Calculations with PBE in VASP gave the elastic constant C33, elastic constant C44 and elastic constant C13 shown here. The table contains 14 crystals of space group R3m that contain sulfur.

| crystal | C33 (GPa) | C44 (GPa) | C13 (GPa) |
|---|---|---|---|
| NaBiSeS | 52.3 | 20 | 22 |
| NaSbSeS | 56.1 | 21 | 23 |
| GeS | 33.9 | 35 | 24 |
| KNbS3 | 61.8 | 2 | 24 |
| NaAsSeS | 69.0 | 22 | 25 |
| ZnBe3Te3S | 120.9 | 34 | 29 |
| Zn2TeS | 105.1 | 22 | 30 |
| Zn4CdTe2S3 | 103.1 | 19 | 31 |
| MgZnSeS | 97.7 | 18 | 34 |
| ZnHgSeS | 96.8 | 18 | 35 |
| CdHgS2 | 84.2 | 14 | 36 |
| Zn3Cd2SeS4 | 111.8 | 20 | 38 |
| MgZn2Cd2S5 | 109.3 | 19 | 39 |
| CrAgS2 | 160.0 | 20 | 60 |

Crystals with a higher elastic constant C33 mostly have a higher elastic constant C13 as well. This is a tendency, and exceptions occur. ZnBe3Te3S and CdHgS2 go against this tendency. ZnBe3Te3S has the higher elastic constant C33 of the two (120.9 GPa against 84.2 GPa). Yet its elastic constant C13 is lower (29 GPa against 36 GPa). The elastic constant C13 ranges from 22 GPa for NaBiSeS to 60 GPa for CrAgS2. In the series NaAsSeS 25 GPa, NaSbSeS 23 GPa, NaBiSeS 22 GPa, only one element changes, moving down its group. The elastic constant C13 decreases every time. Split the table by whether the crystals contain sodium. The 3 that do have a mean elastic constant C13 of 23 GPa. The others average 35 GPa.